Computed Poisson's ratio, Debye temperature and elastic constant C44 of crystals that contain lead

This table covers 18 crystals that contain lead. For each crystal it gives Poisson's ratio, Debye temperature and elastic constant C44, as calculated with r2SCAN in GPAW.

| crystal | structure | Poisson's ratio | elastic Debye temperature (K) | C44 (GPa) |
|---|---|---|---|---|
| Si2PbC3 | P6_3mc | 0.21 | 614.6 | 96.3 |
| Li2CuPb | F-43m | 0.26 | 262.1 | 48.6 |
| MgSnPbS3 | P3m1 | 0.28 | 289.8 | 44.1 |
| Pb3TeSeS | P3m1 | 0.26 | 200.8 | 42.2 |
| MgSnPbTe3 | P3m1 | 0.27 | 204.1 | 31.1 |
| BaPb2 | CdI2 type | 0.28 | 143.4 | 24.7 |
| SrPb2 | CdI2 type | 0.29 | 145.3 | 22.7 |
| CaPb3 | Cu3Au type | 0.32 | 146.0 | 20.6 |
| Pb4Se3S | Pm-3m | 0.26 | 208.7 | 18.5 |
| LiPb | P4/mmm | 0.33 | 155.4 | 16.5 |
| NaPb3 | Cu3Au type | 0.35 | 127.5 | 15.3 |
| NaPb | P4/mmm | 0.27 | 163.9 | 14.4 |
| SiPb3 | P-4m2 | 0.35 | 129.3 | 14.3 |
| PbCl2 | fluorite | 0.36 | 168.8 | 8.0 |
| CsPbCl3 | cubic perovskite | 0.32 | 162.4 | 5.4 |
| CsPbBr3 | cubic perovskite | 0.31 | 136.3 | 4.9 |
| CsPbI3 | cubic perovskite | 0.30 | 116.3 | 4.2 |
| KPbCl3 | cubic perovskite | 0.34 | 168.7 | 3.6 |

- The elastic constant C44 ranges from 3.6 GPa for KPbCl3 to 96.3 GPa for Si2PbC3.
- A higher Poisson's ratio mostly goes with a lower elastic constant C44. This is a tendency, not a strict rule.
- The tendency fails for NaPb3 and CsPbI3. The Poisson's ratio is 0.35 for NaPb3 and 0.30 for CsPbI3. The elastic constant C44 is 15.3 GPa for NaPb3 and 4.2 GPa for CsPbI3, so that of NaPb3 is higher.
- In the series CsPbCl3 5.4 GPa, CsPbBr3 4.9 GPa, CsPbI3 4.2 GPa, one element moves down a group. The elastic constant C44 drops with every step.
- The 3 crystals that contain caesium have a mean elastic constant C44 of 4.8 GPa. For the others the mean is 28.1 GPa.